# Sheets that contain selenium: mean nearest-neighbour distance, band gap and interlayer binding energy

Below are 8 sheets that contain selenium with their mean nearest-neighbour distance, band gap and interlayer binding energy. Each value was computed in CP2K at the LDA level.

<table>
<tr><th>crystal</th><th>form</th><th>mean nearest-neighbour distance (Å)</th><th>band gap (eV)</th><th>binding energy of the two layers (J/m²)</th></tr>
<tr><td>Sc2GeTe2Se2</td><td>turned 180°, Se over Te</td><td>2.679</td><td>0.000</td><td>0.126</td></tr>
<tr><td>TiTeSe</td><td>parallel, Se over Te</td><td>2.580</td><td>0.000</td><td>0.136</td></tr>
<tr><td>TiSe2</td><td>parallel, Se over Se</td><td>2.514</td><td>0.000</td><td>0.142</td></tr>
<tr><td>InSe</td><td>parallel, Se over a hollow</td><td>2.626</td><td>0.999</td><td>0.164</td></tr>
<tr><td>ScGe2SbSe5</td><td>parallel, Se over Sb</td><td>2.708</td><td>0.000</td><td>0.201</td></tr>
<tr><td>Bi2Se3</td><td>parallel, Se over Bi</td><td>2.875</td><td>0.517</td><td>0.203</td></tr>
<tr><td>BiSbTeSe2</td><td>parallel, Se over Bi</td><td>2.882</td><td>0.587</td><td>0.214</td></tr>
<tr><td>GeSb2Se4</td><td>parallel, Se over Sb</td><td>2.748</td><td>0.000</td><td>0.221</td></tr>
</table>

In most cases, where the interlayer binding energy is higher, the mean nearest-neighbour distance is larger. Compare TiSe2 and Sc2GeTe2Se2. TiSe2 has the higher interlayer binding energy, 0.142 J/m² against 0.126 J/m². Its mean nearest-neighbour distance, 2.514 Å, is still smaller than the 2.679 Å of Sc2GeTe2Se2.

Mean interlayer binding energy: 0.212 J/m² for the 3 crystals that contain antimony, 0.154 J/m² for the others. Top of the range in interlayer binding energy: GeSb2Se4, 0.221 J/m². Bottom: Sc2GeTe2Se2, 0.126 J/m².